Here are 9 crystals with the wurtzite structure, each with its cohesive energy, lattice parameter a, transverse speed of sound and band gap. The numbers come from calculations with r2SCAN, run in VASP 6.6.1.

```json
[
  {"crystal": "GaN", "cohesive energy (eV/atom)": 4.4, "a (Å)": 3.19, "transverse speed of sound (km/s)": 4.345, "band gap (eV)": 2.3},
  {"crystal": "GaAs", "cohesive energy (eV/atom)": 3.3, "a (Å)": 3.99, "transverse speed of sound (km/s)": 2.976, "band gap (eV)": 0.9},
  {"crystal": "MgO", "cohesive energy (eV/atom)": 5.1, "a (Å)": 3.28, "transverse speed of sound (km/s)": 4.074, "band gap (eV)": 4.2},
  {"crystal": "AlN", "cohesive energy (eV/atom)": 5.8, "a (Å)": 3.11, "transverse speed of sound (km/s)": 6.395, "band gap (eV)": 4.9},
  {"crystal": "BP", "cohesive energy (eV/atom)": 5.3, "a (Å)": 3.19, "transverse speed of sound (km/s)": 7.682, "band gap (eV)": 1.2},
  {"crystal": "AlP", "cohesive energy (eV/atom)": 4.2, "a (Å)": 3.86, "transverse speed of sound (km/s)": 4.643, "band gap (eV)": 2.3},
  {"crystal": "AlSb", "cohesive energy (eV/atom)": 3.3, "a (Å)": 4.36, "transverse speed of sound (km/s)": 2.756, "band gap (eV)": 1.4},
  {"crystal": "MgSe", "cohesive energy (eV/atom)": 3.6, "a (Å)": 4.22, "transverse speed of sound (km/s)": 2.318, "band gap (eV)": 3.3},
  {"crystal": "AlAs", "cohesive energy (eV/atom)": 3.9, "a (Å)": 4.00, "transverse speed of sound (km/s)": 3.433, "band gap (eV)": 2.1}
]
```

The transverse speed of sound is highest for BP (7.682 km/s) and lowest for MgSe (2.318 km/s). There is a clear tendency here. The lattice parameter a is usually smaller when the transverse speed of sound is higher. The tendency does not hold for BP and AlN. Of the two, BP has the higher transverse speed of sound, at 7.682 km/s compared with 6.395 km/s. But its lattice parameter a of 3.19 Å is larger than the 3.11 Å of AlN.